Below you'll find volume per atom, Young's modulus, Poisson's ratio and longitudinal speed of sound for 11 crystals of space group C2/m. These are calculated values. I used SevenNet 0.13.0 with SevenNet-0.

```json
[
  {"crystal": "HfWO5", "volume per atom (Å³)": 14.50, "Young's modulus (GPa)": 175.48, "Poisson's ratio": 0.34, "longitudinal speed of sound (km/s)": 6.16},
  {"crystal": "ScFeAu2O4", "volume per atom (Å³)": 13.61, "Young's modulus (GPa)": 89.30, "Poisson's ratio": 0.39, "longitudinal speed of sound (km/s)": 4.55},
  {"crystal": "Zr5C2N3", "volume per atom (Å³)": 12.68, "Young's modulus (GPa)": 306.89, "Poisson's ratio": 0.28, "longitudinal speed of sound (km/s)": 7.56},
  {"crystal": "In2Co3Bi2", "volume per atom (Å³)": 19.23, "Young's modulus (GPa)": 80.59, "Poisson's ratio": 0.36, "longitudinal speed of sound (km/s)": 3.64},
  {"crystal": "Zr2Hf3N5", "volume per atom (Å³)": 11.94, "Young's modulus (GPa)": 260.50, "Poisson's ratio": 0.34, "longitudinal speed of sound (km/s)": 6.04},
  {"crystal": "LaGa2Ag3O6", "volume per atom (Å³)": 14.58, "Young's modulus (GPa)": 90.89, "Poisson's ratio": 0.36, "longitudinal speed of sound (km/s)": 4.85},
  {"crystal": "Ti2CuMo9", "volume per atom (Å³)": 15.52, "Young's modulus (GPa)": 92.59, "Poisson's ratio": 0.43, "longitudinal speed of sound (km/s)": 5.33},
  {"crystal": "Ca2LaRuO6", "volume per atom (Å³)": 14.22, "Young's modulus (GPa)": 92.40, "Poisson's ratio": 0.37, "longitudinal speed of sound (km/s)": 5.81},
  {"crystal": "MnFe6", "volume per atom (Å³)": 11.19, "Young's modulus (GPa)": 146.00, "Poisson's ratio": 0.31, "longitudinal speed of sound (km/s)": 4.94},
  {"crystal": "LaGdCu2O4", "volume per atom (Å³)": 17.31, "Young's modulus (GPa)": 72.24, "Poisson's ratio": 0.39, "longitudinal speed of sound (km/s)": 4.89},
  {"crystal": "Pd3Sb4", "volume per atom (Å³)": 22.04, "Young's modulus (GPa)": 32.92, "Poisson's ratio": 0.43, "longitudinal speed of sound (km/s)": 3.38}
]
```

The volume per atom ranges from 11.19 Å³ for MnFe6 to 22.04 Å³ for Pd3Sb4. Young's modulus and volume per atom tend to go opposite ways. Where the Young's modulus is higher, the volume per atom is usually smaller. Compare Ti2CuMo9 with ScFeAu2O4. Ti2CuMo9 has a higher Young's modulus (92.59 GPa against 89.30 GPa). Its volume per atom, though, is larger: 15.52 Å³ against 13.61 Å³.